**Oxygen-doped crystals: calculated distance to the site's neighbours and substitution energy**

Using Quantum ESPRESSO 7.5, we computed the distance to the site's neighbours and substitution energy of 16 oxygen-doped crystals at the PBEsol level. The results are listed in the table.

```
crystal	crystal structure	defect	mean distance to neighbours (Å)	substitution energy (eV)
ZrTiCN	R3m	O-doped, cell of 28 atoms	2.28	-1.90
ZrHfN2	Pmma	O-doped, cell of 32 atoms	2.31	-1.44
TiN	I4/mmm	O-doped, −1% biaxial strain in the (001) plane, cell of 32 atoms	2.18	-1.50
YN	rock salt	O-doped, cell of 32 atoms	2.46	-3.33
MoN	P6_3mc	O-doped, cell of 32 atoms	2.22	-1.01
Ge3N4	P6_3/m	O-doped, cell of 28 atoms	1.93	-0.43
Hf4CN3	R-3m	O-doped, cell of 32 atoms	2.33	-1.12
CaGaN	P4/nmm	O-doped, cell of 24 atoms	1.91	-3.47
GaIn3N4	P3m1	O-doped, cell of 32 atoms	2.20	-2.23
TaNb3N4	P-6m2	O-doped, cell of 32 atoms	2.23	-0.50
YSc2InN4	Pmmm	O-doped, cell of 32 atoms	2.36	-2.81
ScInN2	P2/m	O-doped, cell of 24 atoms	2.32	-2.02
Ti4CN3	R-3m	O-doped, cell of 32 atoms	2.17	-3.68
ZnGeN2	R3m	O-doped, −0.8% biaxial strain in the (0001) plane, cell of 28 atoms	2.00	-2.23
Ba3NaN	P6_3/mmc	O-doped, cell of 30 atoms	2.71	-3.18
Ti2CN	R-3m	O-doped, cell of 28 atoms	2.18	-3.79
```

With a distance to the site's neighbours of 2.71 Å, O-doped Ba3NaN stands at the upper end of the range, while O-doped CaGaN, at 1.91 Å, marks the lower end. Within this set, the substitution energy and the distance to the site's neighbours show no clear relation to each other.